For 6 crystals of space group P4mm, we calculated the lattice parameter a and net spin moment per atom with vdW-DF-cx, using SIESTA. The results are collected in the table below.

```json
[
  {"crystal": "Mn2SbCl", "a (Å)": 3.967, "net moment per atom (μB)": 0.00},
  {"crystal": "Mn2BiCl", "a (Å)": 3.899, "net moment per atom (μB)": 0.00},
  {"crystal": "Mn2PCl", "a (Å)": 3.895, "net moment per atom (μB)": 0.00},
  {"crystal": "Mn4Te3Se", "a (Å)": 3.624, "net moment per atom (μB)": 0.76},
  {"crystal": "Cr4Te3Se", "a (Å)": 3.568, "net moment per atom (μB)": 0.17},
  {"crystal": "Fe4Te3Se", "a (Å)": 3.561, "net moment per atom (μB)": 1.07}
]
```

Crystals with a larger lattice parameter a mostly show a smaller net spin moment per atom, although not every pair need follow this. One exception is given by Mn4Te3Se and Cr4Te3Se: the lattice parameter a is larger for Mn4Te3Se (3.624 Å) than for Cr4Te3Se (3.568 Å), while the net spin moment per atom is larger for Mn4Te3Se (0.76 μB) than for Cr4Te3Se (0.17 μB). Of the crystals listed, 3 contain selenium. Their net spin moment per atom averages 0.67 μB, against 0.00 μB for the remaining ones. Cr4Te3Se and Fe4Te3Se have almost the same lattice parameter a (3.568 Å and 3.561 Å) but a clearly different net spin moment per atom: 0.17 μB against 1.07 μB.